Computed densities of states near the Fermi level for a set of crystals of two elements

Calculations with WC in SIESTA provide the densities of states near the Fermi level of 6 crystals of two elements, which are set out in the table below. The geometries were not relaxed anew here, but taken from an earlier relaxation with PBEsol. The mean atomic mass listed in the table is not a result of the calculations but follows directly from the chemical formula.

```
crystal,structure,DOS within 0.2 eV of the Fermi level (states/eV per atom),mean atomic mass (u)
Li2Pd,P6/mmm,0.233,40.1
PdSi,Pnma,0.235,67.3
CoSi2,fluorite,0.340,38.4
WMo,R-3m,0.754,139.9
Co3Mo,P6_3/mmc,0.818,68.2
Ti3Bi,P6_3/mmc,1.500,88.1
```

Looking across the table, the density of states near the Fermi level is mostly higher where the mean atomic mass is higher, even if this does not hold for every pair of crystals. An exception can be seen in Li2Pd compared with CoSi2, since Li2Pd has a higher mean atomic mass (40.1 u as opposed to 38.4 u) but a lower density of states near the Fermi level (0.233 states/eV per atom as opposed to 0.340 states/eV per atom). Within this set, Ti3Bi has the highest density of states near the Fermi level, at 1.500 states/eV per atom, whereas Li2Pd has the lowest density of states near the Fermi level, at 0.233 states/eV per atom. PdSi and Co3Mo have nearly the same mean atomic mass, 67.3 u and 68.2 u, yet their values of density of states near the Fermi level differ clearly, at 0.235 states/eV per atom and 0.818 states/eV per atom.